Computed surface energy, minimum direct gap and electron affinity for films that contain lithium

Below are surface energy, minimum direct gap and electron affinity of 11 films that contain lithium. The values come from r2SCAN calculations run in the unnamed plane-wave code.

\begin{tabular}{lrrrrr}
\hline
crystal & crystal structure & film & surface energy (J/m²) & minimum direct gap (eV) & electron affinity (eV) \\
\hline
Li2ClF(110) & P4/mmm & 11.8 Å & -0.1 & 7.240 & 0.67 \\
Li2SO4(001) & P2\_1/c & 7.9 Å & 0.3 & 6.580 & 0.73 \\
LiCl(110) & rock salt & 8.9 Å & 0.4 & 5.798 & 1.15 \\
Li2HCl(11-20) & R-3m & 5.0 Å & 0.4 & 4.011 & 1.34 \\
LiLaTiO4(100) & P4/nmm & 5.6 Å & 1.1 & 2.438 & 2.48 \\
LiNbO2(11-20) & P6\_3/mmc & 5.7 Å & 2.4 & 0.204 & 2.58 \\
CaLi2SiO4(100) & I-42m & 5.0 Å & 1.1 & 4.016 & 2.82 \\
LiTaO3(11-20) & R3c & 10.3 Å & 1.4 & 4.022 & 3.10 \\
Li3SbO4(100) & I4/mmm & 6.2 Å & 0.8 & 2.149 & 3.76 \\
Li2TaSbO6(11-20) & R-3 & 7.8 Å & 1.6 & 2.789 & 4.70 \\
Li2NbBiO6(11-20) & R-3 & 10.4 Å & 1.1 & 1.502 & 6.02 \\
\hline
\end{tabular}

- Crystals with a larger electron affinity mostly have a higher surface energy as well.
- Compare Li2NbBiO6(11-20) and LiNbO2(11-20): electron affinity is 6.02 eV and 2.58 eV, surface energy is 1.1 J/m² and 2.4 J/m². So Li2NbBiO6(11-20) has the larger electron affinity but the lower surface energy.
- At the top of the surface energy range is LiNbO2(11-20) with 2.4 J/m². At the bottom is Li2ClF(110) with -0.1 J/m².